The table lists the maximum shift of a host atom, maximum gap near the Fermi level and outward shift of the neighbours of 16 sulfur vacancies. All values were calculated with PBE+D3(BJ) in GPAW.

| crystal | crystal structure | defect | max. shift of a host atom (Å) | max. gap near the Fermi level (eV) | mean outward shift of neighbours (Å) |
|---|---|---|---|---|---|
| MoS2 | P6_3/mmc | S vacancy, cell of 23 atoms | 0.04 | 0.211 | −0.027 |
| W4Se3S5 | Pm | S vacancy (site 2 of 5), cell of 23 atoms | 0.05 | 0.220 | −0.041 |
| W3MoSeS7 | P3m1 | S vacancy (site 7 of 7), cell of 47 atoms | 0.04 | 0.222 | −0.032 |
| WMo3Se2S6 | Cm | S vacancy (site 2 of 6), cell of 23 atoms | 0.06 | 0.308 | −0.034 |
| BiSbS3 | Cm | S vacancy (next to 2 Sb), cell of 29 atoms | 0.14 | 0.314 | −0.118 |
| Ga2SeS | P-6m2 | S vacancy, cell of 31 atoms | 0.15 | 0.347 | −0.153 |
| W3MoS8 | P-6m2 | S vacancy (site 3 of 4), cell of 47 atoms | 0.05 | 0.376 | −0.046 |
| WS2 | P6_3/mmc | S vacancy, cell of 23 atoms | 0.05 | 0.387 | −0.043 |
| Ga4Se3S | P3m1 | S vacancy, −2.4% biaxial strain in the (0001) plane, cell of 31 atoms | 0.19 | 0.436 | −0.190 |
| WSeS | P-3m1 | S vacancy, cell of 23 atoms | 0.06 | 0.444 | −0.049 |
| Ga8Te3Se3S2 | Pm | S vacancy (site 1 of 2), cell of 31 atoms | 0.77 | 0.521 | 0.359 |
| GaInS2 | P-6m2 | S vacancy (next to 3 In), cell of 31 atoms | 0.24 | 0.648 | −0.238 |
| Hf4TiS10 | C2/m | S vacancy (site 2 of 5), cell of 29 atoms | 0.35 | 0.655 | 0.292 |
| Al4SeS3 | P3m1 | S vacancy (site 1 of 3), cell of 31 atoms | 0.21 | 0.839 | −0.203 |
| Hf3SeS5 | P31m | S vacancy (site 1 of 2), cell of 26 atoms | 0.31 | 1.084 | 0.310 |
| HfS2 | CdI2 type | S vacancy, +3% biaxial strain in the (0001) plane, cell of 26 atoms | 0.34 | 1.200 | 0.340 |

Where the maximum gap near the Fermi level is larger, the maximum shift of a host atom is usually larger too. Compare the S vacancy in WS2 and the S vacancy in BiSbS3. The maximum gap near the Fermi level is 0.387 eV for the S vacancy in WS2 and 0.314 eV for the S vacancy in BiSbS3. The maximum shift of a host atom of the S vacancy in WS2, 0.05 Å, is nevertheless smaller than that of the S vacancy in BiSbS3, 0.14 Å. A second deviation occurs for the S vacancy in Al4SeS3 and the S vacancy in Ga8Te3Se3S2. Although the maximum gap near the Fermi level of the S vacancy in Al4SeS3 is larger (0.839 eV against 0.521 eV), its maximum shift of a host atom is smaller (0.21 Å against 0.77 Å). Crystals that contain hafnium (3 of them) have a mean maximum gap near the Fermi level of 0.980 eV, compared with 0.406 eV for the others. Of all entries, the S vacancy in HfS2 has the largest maximum gap near the Fermi level (1.200 eV). The S vacancy in MoS2 has the smallest (0.211 eV).